# Crystals that contain oxygen, calculated formation energies

The table below lists the formation energies of 12 crystals that contain oxygen, calculated at the PBE level with Quantum ESPRESSO. Mean atomic mass is included for reference. It is set by the formula and is not a calculated quantity.

| crystal | formation energy (eV/atom) | mean atomic mass (u) |
|---|---|---|
| CaMn2O4 (Fddd) | −2.101 | 31 |
| CrCoO3 (R3c) | −1.484 | 32 |
| CuAgN2O4 (Cm) | −0.165 | 33 |
| ZnO (rock salt) | −1.267 | 41 |
| LuYV2O8 (I-4) | −3.003 | 41 |
| Mg2Zn2HgO5 (R3m) | −1.608 | 46 |
| HfTiO4 (P2/c) | −3.286 | 48 |
| Ba3Ti2NbO9 (P-3m1) | −3.026 | 50 |
| Zr2HfO6 (Immm) | −3.389 | 51 |
| Li5Ta4O8 (F-43m) | −1.935 | 52 |
| HfGeO4 (P4/mmm) | −2.066 | 53 |
| IrBiO3 (P4mm) | −0.564 | 90 |

The mean atomic mass shows no clear dependence on the formation energy in these results. For formation energy, the extremes are CuAgN2O4 at −0.165 eV/atom and Zr2HfO6 at −3.389 eV/atom, the former being the highest and the latter the lowest in the table.